Computed gap between filled and empty levels and maximum atomic spin moment across point defects in crystals that contain manganese

Here are 6 point defects in crystals that contain manganese with their gap between filled and empty levels and maximum atomic spin moment. Every value was computed with PBEsol+U, and the runs were done in VASP 6.6.1. Structural relaxation was done in a separate step with PBEsol, ahead of these calculations.

```
crystal   crystal structure                                      defect  gap between filled and empty levels (eV)  max. spin moment of an atom (μB)
MnS                    R-3m                  Se-doped, cell of 28 atoms                                     1.863                               4.4
Mn2O3                  Ia-3  Mn vacancy (site 1 of 2), cell of 39 atoms                                     0.317                               3.9
Mn2SeS                 R-3m                Se vacancy, cell of 27 atoms                                     0.088                               4.4
MnGeO3                  R-3                  Bi-doped, cell of 40 atoms                                     0.030                               4.6
Li2MnO3                C2/m                Mn vacancy, cell of 35 atoms                                     0.000                               3.0
MnFeC2O6                R-3                  Ga-doped, cell of 40 atoms                                     0.000                               4.7
```

Across this set, knowing the maximum atomic spin moment of a crystal says little about its gap between filled and empty levels.